Calculated density and mean nearest-neighbour distance of crystals of space group Pm

In this round I calculated density and mean nearest-neighbour distance for 15 crystals of space group Pm using GPAW with PBE, and I list the values here. Mean atomic masses follow from the formulas alone. They are not output of the calculations.

| crystal | density (g/cm³) | mean nearest-neighbour distance (Å) | mean atomic mass (u) |
|---|---|---|---|
| AgB3P3 | 3.26 | 1.849 | 33.3 |
| Mg6ZnCd3O10 | 5.42 | 2.164 | 35.4 |
| TaNbN2 | 11.49 | 2.227 | 75.5 |
| Si14GeC | 2.58 | 2.263 | 29.9 |
| Ni3PdSi2Ge2 | 7.32 | 2.349 | 60.5 |
| GePb3C2 | 8.53 | 2.391 | 119.7 |
| TiCoPt2Si4 | 8.59 | 2.408 | 76.2 |
| Si4GeSnAs8 | 4.15 | 2.435 | 64.5 |
| Li2GaInSe4 | 4.17 | 2.455 | 64.3 |
| Si5Sn3 | 4.01 | 2.455 | 62.1 |
| Zr3WSi4 | 7.07 | 2.568 | 71.2 |
| HfTiSe4 | 6.73 | 2.629 | 90.4 |
| Zn2Hg2Te3Se | 6.58 | 2.663 | 124.2 |
| In8Sb3As5 | 5.40 | 2.707 | 103.7 |
| Ag3Au3Sn2 | 12.21 | 2.931 | 144.0 |

I see a general tendency for a higher mean atomic mass to go with a higher density. The trend does not hold for Zn2Hg2Te3Se and TaNbN2. Although the mean atomic mass of Zn2Hg2Te3Se is higher (124.2 u compared with 75.5 u), its density of 6.58 g/cm³ is lower than the 11.49 g/cm³ of TaNbN2. Density is the mean atomic mass divided by the volume per atom. The atoms of Zn2Hg2Te3Se are heavier than those of TaNbN2, but its volume per atom is 31.3 Å³ against 10.9 Å³, and this is why Zn2Hg2Te3Se ends up the less dense of the two.